### Table of calculated lattice parameter a and minimum optical phonon frequency for crystals of space group I-42m that contain tellurium

Listed below are the lattice parameter a and minimum optical phonon frequency of 10 crystals of space group I-42m that contain tellurium, as calculated with PBEsol using the unnamed plane-wave code. The column for the mean atomic mass contains no calculated results, since this quantity is determined by the formula.

```
crystal     a (Å)  mean atomic mass (u)  min. optical phonon at Γ (cm⁻¹)
NaZn2AlTe4  6.388                    86                            35.00
CdAg2SnTe4  6.407                   120                            28.18
TiCu2HgTe4  6.070                   111                            33.73
CdAg2SiTe4  6.260                   108                            27.40
CdAu2GeTe4  6.331                   136                            18.94
Cu2HgSnTe4  6.202                   120                            36.17
Zn2GaCuTe4  6.025                    97                            54.38
Zn2GaAgTe4  6.168                   102                            41.90
Mn2GaAgTe4  6.256                   100                            35.89
CdAg2GeTe4  6.316                   114                            27.23
```

In general, a higher minimum optical phonon frequency is accompanied by a smaller lattice parameter a. One deviation from the trend is found when NaZn2AlTe4 is compared with CdAg2SiTe4: with a higher minimum optical phonon frequency (35.00 cm⁻¹ against 27.40 cm⁻¹), NaZn2AlTe4 nevertheless has a lattice parameter a that is larger (6.388 Å against 6.260 Å). No steady trend in the minimum optical phonon frequency is found in the series CdAg2SiTe4 27.40 cm⁻¹, CdAg2GeTe4 27.23 cm⁻¹, CdAg2SnTe4 28.18 cm⁻¹, although a single element is simply replaced by successively heavier members of its group. The 3 crystals that contain gallium have a mean minimum optical phonon frequency of 44.06 cm⁻¹, whereas the mean for the remaining crystals is 29.52 cm⁻¹.